Table of elastic constant C11, elastic constant C33 and mean nearest-neighbour distance for crystals that contain mercury

For each of 12 crystals that contain mercury, the table gives the elastic constant C11, elastic constant C33 and mean nearest-neighbour distance as calculated with PET-MAD-S 1.6 in UPET.

```json
[
  {"crystal": "Zn2HgSn3P6", "structure": "P-4m2", "C11 (GPa)": 118.4, "C33 (GPa)": 97.7, "mean nearest-neighbour distance (Å)": 2.460},
  {"crystal": "HgCN2", "structure": "R-3m", "C11 (GPa)": 95.1, "C33 (GPa)": 198.6, "mean nearest-neighbour distance (Å)": 1.528},
  {"crystal": "ZnHg4S5", "structure": "I-4m2", "C11 (GPa)": 83.5, "C33 (GPa)": 75.4, "mean nearest-neighbour distance (Å)": 2.503},
  {"crystal": "Cu2HgPbS4", "structure": "I-42m", "C11 (GPa)": 79.8, "C33 (GPa)": 82.4, "mean nearest-neighbour distance (Å)": 2.372},
  {"crystal": "MgHg4S5", "structure": "I-4m2", "C11 (GPa)": 78.7, "C33 (GPa)": 63.1, "mean nearest-neighbour distance (Å)": 2.535},
  {"crystal": "CdHg4S5", "structure": "R3m", "C11 (GPa)": 73.3, "C33 (GPa)": 83.3, "mean nearest-neighbour distance (Å)": 2.562},
  {"crystal": "Mg2Cd2HgSe5", "structure": "R3m", "C11 (GPa)": 72.2, "C33 (GPa)": 78.1, "mean nearest-neighbour distance (Å)": 2.616},
  {"crystal": "HgAl2Se4", "structure": "I-4", "C11 (GPa)": 55.8, "C33 (GPa)": 55.7, "mean nearest-neighbour distance (Å)": 2.443},
  {"crystal": "Cd5HgTe4Se2", "structure": "P3m1", "C11 (GPa)": 55.0, "C33 (GPa)": 69.2, "mean nearest-neighbour distance (Å)": 2.750},
  {"crystal": "Hg5Te4Se", "structure": "I-4", "C11 (GPa)": 51.7, "C33 (GPa)": 47.1, "mean nearest-neighbour distance (Å)": 2.771},
  {"crystal": "K2HgAs", "structure": "P6_3/mmc", "C11 (GPa)": 31.4, "C33 (GPa)": 33.6, "mean nearest-neighbour distance (Å)": 3.247},
  {"crystal": "K6HgTe4", "structure": "P6_3mc", "C11 (GPa)": 29.6, "C33 (GPa)": 14.5, "mean nearest-neighbour distance (Å)": 3.222}
]
```

At the top of the elastic constant C11 range is Zn2HgSn3P6 with 118.4 GPa, and at the bottom is K6HgTe4 with 29.6 GPa. The elastic constant C33 and the elastic constant C11 tend to move together in this set: crystals with a higher elastic constant C33 usually have a higher elastic constant C11. The tendency does not hold for CdHg4S5 and ZnHg4S5. With 83.3 GPa against 75.4 GPa, CdHg4S5 has the higher elastic constant C33, but its elastic constant C11, 73.3 GPa, is lower than that of ZnHg4S5, 83.5 GPa.